Computed density, mean nearest-neighbour distance and net spin moment per atom for crystals of two elements

For this table we took 15 crystals of two elements and ran PBE calculations in the unnamed code to get their density, mean nearest-neighbour distance and net spin moment per atom. Mean atomic mass was taken straight from the formula rather than from the calculations.

\begin{tabular}{lrrrrr}
\hline
crystal & structure & density (g/cm³) & mean nearest-neighbour distance (Å) & net moment per atom (μB) & mean atomic mass (u) \\
\hline
Fe3Ni4 & C2/m & 8.4 & 2.4850 & 1.49 & 57.47 \\
CoCu2 & fluorite & 7.3 & 2.3952 & 0.57 & 62.01 \\
Ni5Pt & C2/m & 11.5 & 2.5325 & 0.61 & 81.42 \\
Nd3Tl & Cu3Au type & 8.5 & 3.5287 & 2.93 & 159.28 \\
CoRu & R-3m & 10.6 & 2.5863 & 0.00 & 80.00 \\
Cd4Co3 & C2/m & 8.7 & 2.5654 & 0.54 & 89.49 \\
RuMo & CsCl type & 10.9 & 2.6940 & 0.31 & 98.51 \\
FeSb2 & Pnnm & 8.0 & 2.5779 & 0.32 & 99.79 \\
TiF3 & ReO3 type & 2.8 & 1.9730 & 0.25 & 26.22 \\
VO2 & I4/mmm & 1.9 & 1.7743 & 0.33 & 27.65 \\
TiAu & WC type & 11.6 & 2.8521 & 0.40 & 122.42 \\
Ni4Pt & R-3m & 11.7 & 2.4985 & 0.59 & 85.97 \\
FeNi & C2/m & 8.4 & 2.5023 & 1.62 & 57.27 \\
MnPt3 & Cu3Au type & 17.5 & 2.7774 & 1.07 & 160.04 \\
Cr3Te4 & C2/m & 6.4 & 2.7527 & 1.43 & 95.20 \\
\hline
\end{tabular}

Between net spin moment per atom and mean nearest-neighbour distance we found no clear relation in this table.